This data set lists the elastic constant C11, mean nearest-neighbour distance and minimum optical phonon frequency of 8 crystals that contain vanadium, all calculated with PET-OMat-S in UPET 0.3.1.

```
crystal            C11 (GPa)  mean nearest-neighbour distance (Å)  min. optical phonon at Γ (cm⁻¹)
VAgP2 (R-3m)          129.29                                 2.52                           -55.17
Sr2VIrO6 (I4/m)       218.79                                 2.07                            34.25
CaV2C2 (P4mm)         210.57                                 2.08                            52.66
V3C2F (P-4m2)         327.62                                 2.13                           108.14
VCoRuSi6 (P3m1)       176.49                                 2.38                           110.21
Ti2VSi5Ge (I4mm)      142.19                                 2.63                           117.18
V3Zn (Cu3Au type)     141.52                                 2.68                           180.50
VBC (P-6m2)           624.24                                 1.86                           232.06
```

There is a tendency, with some exceptions, for the elastic constant C11 to be lower in crystals where the mean nearest-neighbour distance is larger. V3C2F and Sr2VIrO6 go against this tendency. The mean nearest-neighbour distance of V3C2F (2.13 Å) is larger than that of Sr2VIrO6 (2.07 Å), yet its elastic constant C11 (327.62 GPa) is higher than the elastic constant C11 of Sr2VIrO6 (218.79 GPa). The highest elastic constant C11 in the table belongs to VBC, at 624.24 GPa. The lowest belongs to VAgP2, at 129.29 GPa. The table follows the common convention of listing imaginary phonon frequencies as negative numbers. Any structure with one of these is not stable in its present form.